Here are 8 crystals of space group F-43m with their density, mean nearest-neighbour distance and maximum zone-centre phonon frequency without LO shift. These values come from PET-MAD-S 1.6 calculations run in UPET 0.3.1.

```
crystal    density (g/cm³)  mean nearest-neighbour distance (Å)  max. phonon at Γ, no LO shift (cm⁻¹)
Cu4AgSn               9.37                                2.610                                   308
LiCdPdSn              8.18                                2.832                                   310
TiAlAgPd              7.65                                2.732                                   280
Li2HgSn               7.11                                2.935                                   278
Mg2ZnTl               6.17                                3.031                                   212
CaHfMoO6              5.55                                2.013                                   958
CsRbPtCl6             3.94                                2.621                                   333
BaAlAgH6              3.94                                1.921                                  1469
```

As a rough rule, crystals with a higher maximum zone-centre phonon frequency without LO shift here tend to have a smaller mean nearest-neighbour distance, though not in every case. For LiCdPdSn and Cu4AgSn, the maximum zone-centre phonon frequency without LO shift is 310 cm⁻¹ and 308 cm⁻¹, and the mean nearest-neighbour distance is 2.832 Å and 2.610 Å. Here the crystal with the higher maximum zone-centre phonon frequency without LO shift has the larger mean nearest-neighbour distance, against the tendency. If you sort by maximum zone-centre phonon frequency without LO shift, BaAlAgH6 comes out on top with 1469 cm⁻¹ and Mg2ZnTl at the bottom with 212 cm⁻¹.

Whether every one of these crystals can be made is a separate question that these calculations do not answer. Some exist only on paper.